For 11 crystals that contain titanium, the table reports mean nearest-neighbour distance and Young's modulus as obtained from calculations with EAM. These calculations were carried out in LAMMPS 22 Jul 2025. The mean atomic mass is not a calculated result. It follows directly from the chemical formula.

```json
[
  {"crystal": "Ti2TaAl11Ni2", "structure": "P4mm", "mean nearest-neighbour distance (Å)": 2.7763, "Young's modulus (GPa)": 75.0, "mean atomic mass (u)": 43.2},
  {"crystal": "Ti2Cu3Ag", "structure": "P3m1", "mean nearest-neighbour distance (Å)": 2.6755, "Young's modulus (GPa)": 88.6, "mean atomic mass (u)": 65.7},
  {"crystal": "Ti3Cu4W", "structure": "I4mm", "mean nearest-neighbour distance (Å)": 2.6009, "Young's modulus (GPa)": 126.5, "mean atomic mass (u)": 72.7},
  {"crystal": "Ti2TaCo8W", "structure": "P3m1", "mean nearest-neighbour distance (Å)": 2.5051, "Young's modulus (GPa)": 171.4, "mean atomic mass (u)": 77.7},
  {"crystal": "TiMo2", "structure": "P2_1/m", "mean nearest-neighbour distance (Å)": 2.6971, "Young's modulus (GPa)": 227.1, "mean atomic mass (u)": 79.9},
  {"crystal": "Ti2TaMo3", "structure": "Cmmm", "mean nearest-neighbour distance (Å)": 2.7729, "Young's modulus (GPa)": 208.2, "mean atomic mass (u)": 94.1},
  {"crystal": "TiTaMo10", "structure": "I4/mmm", "mean nearest-neighbour distance (Å)": 2.7341, "Young's modulus (GPa)": 290.8, "mean atomic mass (u)": 99.0},
  {"crystal": "Ti4W5", "structure": "P-3m1", "mean nearest-neighbour distance (Å)": 2.7539, "Young's modulus (GPa)": 262.6, "mean atomic mass (u)": 123.4},
  {"crystal": "Ti2TaW3", "structure": "P3m1", "mean nearest-neighbour distance (Å)": 2.7589, "Young's modulus (GPa)": 223.0, "mean atomic mass (u)": 138.0},
  {"crystal": "TiTa2W", "structure": "C2/c", "mean nearest-neighbour distance (Å)": 2.8120, "Young's modulus (GPa)": 197.3, "mean atomic mass (u)": 148.4},
  {"crystal": "TiTaW2", "structure": "Cmm2", "mean nearest-neighbour distance (Å)": 2.7484, "Young's modulus (GPa)": 228.6, "mean atomic mass (u)": 149.1}
]
```

Where the mean atomic mass is higher, the Young's modulus is usually higher as well. The trend does not hold for TiTa2W relative to TiMo2. The mean atomic mass is higher for TiTa2W (148.4 u) than for TiMo2 (79.9 u). The Young's modulus of TiTa2W (197.3 GPa) is nonetheless lower than that of TiMo2 (227.1 GPa). TiTaMo10 shows the highest Young's modulus in the table, with 290.8 GPa. Ti2TaAl11Ni2 lies at the other end, with 75.0 GPa.